## Crystals of space group P3m1 that contain sulfur compared by effective hole mass, lattice parameter a and band gap

For 8 crystals of space group P3m1 that contain sulfur, the effective hole mass, lattice parameter a and band gap were calculated with GPAW at the PBE level and are given in the table.

```
crystal     hole mass (mₑ)  a (Å)  band gap (eV)
ZnCd2HgS4              0.3  4.106          0.656
Zn6Hg2SeS7             0.5  3.953          0.787
ZnPb2S3                0.7  3.991          0.938
ZnPb2Te2S              0.5  4.144          0.953
CdS                    0.3  4.184          1.050
Zn5CdSeS5              0.4  3.930          1.214
Mg6TeSe2S3             0.5  4.207          1.405
MgZn2CdS4              0.5  3.971          1.591
```

A clear trend of the effective hole mass with the band gap is not found for these crystals. ZnPb2S3 and ZnPb2Te2S differ little in band gap (0.938 eV against 0.953 eV) but clearly in effective hole mass (0.7 mₑ against 0.5 mₑ). The band gaps obtained with PBE are generally smaller than those from measurements.